**Calculated densities of states near the Fermi level of crystals of three elements**

For 14 crystals of three elements, the densities of states near the Fermi level were calculated with MS2, using GPAW. The results are gathered in the table below. These calculations start from structures that had been relaxed with PBE, not with the method used for the values themselves. The mean atomic mass follows from the formula alone, so it is not among the calculated results.

```
crystal   structure  mean atomic mass (u)  DOS within 0.2 eV of the Fermi level (states/eV per atom)
Al3CoRu2      P-3m1                 57.00                                                      0.467
LiIn2Rh     Heusler                 84.87                                                      0.378
Co2NiGe6      P-3m1                 68.04                                                      0.312
LiIn2Ir     Heusler                107.20                                                      0.375
Ga4Ni3Pt         R3                 81.26                                                      0.313
Co2SeC       Pmn2_1                 52.21                                                      0.639
Ti2AlRu      P4/mmm                 55.95                                                      0.902
Ti3AlB        Pm-3m                 36.28                                                      0.571
SnPbBi2        P3m1                185.97                                                      0.297
TiMoS5           Pm                 43.45                                                      0.545
GaBSb2          R3m                 81.01                                                      0.037
ZrAl2Sn        Pmm2                 65.97                                                      0.406
In2CuAu       P-3m1                122.54                                                      0.455
CdPbS2       P4/mmm                 95.93                                                      0.111
```

- The mean atomic mass and the density of states near the Fermi level tend to move in opposite directions: where the mean atomic mass is higher, the density of states near the Fermi level is mostly lower.
- In2CuAu and Co2NiGe6 are one example that goes against this tendency. In2CuAu has the higher mean atomic mass (122.54 u against 68.04 u), but its density of states near the Fermi level is higher: 0.455 states/eV per atom against 0.312 states/eV per atom.
- A further exception is LiIn2Ir compared with GaBSb2: its mean atomic mass is higher (107.20 u against 81.01 u), yet its density of states near the Fermi level is higher (0.375 states/eV per atom against 0.037 states/eV per atom).
- Although Al3CoRu2 and Ti2AlRu differ little in mean atomic mass (57.00 u against 55.95 u), their densities of states near the Fermi level are clearly apart: 0.467 states/eV per atom against 0.902 states/eV per atom.